**Comparison of crystals that contain silicon by maximum zone-centre phonon frequency without LO shift, elastic constant C11 and minimum optical phonon frequency**

Below are the maximum zone-centre phonon frequency without LO shift, elastic constant C11 and minimum optical phonon frequency of 6 crystals that contain silicon, obtained from PET-MAD-S 1.6 calculations in UPET 0.3.1.

| crystal | structure | max. phonon at Γ, no LO shift (cm⁻¹) | C11 (GPa) | min. optical phonon at Γ (cm⁻¹) |
|---|---|---|---|---|
| ZnSiSbP | R3m | 330.49 | 60.2 | 65.1 |
| LiCu3Si2 | P-3m1 | 402.30 | 88.5 | 65.5 |
| La2Pd3IrSi4 | P4mm | 304.33 | 176.9 | 69.8 |
| TaV2Si3C6 | P3m1 | 859.65 | 386.0 | 76.9 |
| ZrSi4C5 | P3m1 | 894.84 | 394.3 | 58.0 |
| Ti5SiN8 | R-3m | 834.34 | 417.9 | 25.5 |

Ordered by maximum zone-centre phonon frequency without LO shift, the crystals fall roughly into the same order of elastic constant C11. The trend does not hold for ZnSiSbP relative to La2Pd3IrSi4. The maximum zone-centre phonon frequency without LO shift is higher for ZnSiSbP (330.49 cm⁻¹) than for La2Pd3IrSi4 (304.33 cm⁻¹), while the elastic constant C11 is lower for ZnSiSbP (60.2 GPa) than for La2Pd3IrSi4 (176.9 GPa). Among these crystals, the elastic constant C11 is highest for Ti5SiN8 (417.9 GPa) and lowest for ZnSiSbP (60.2 GPa).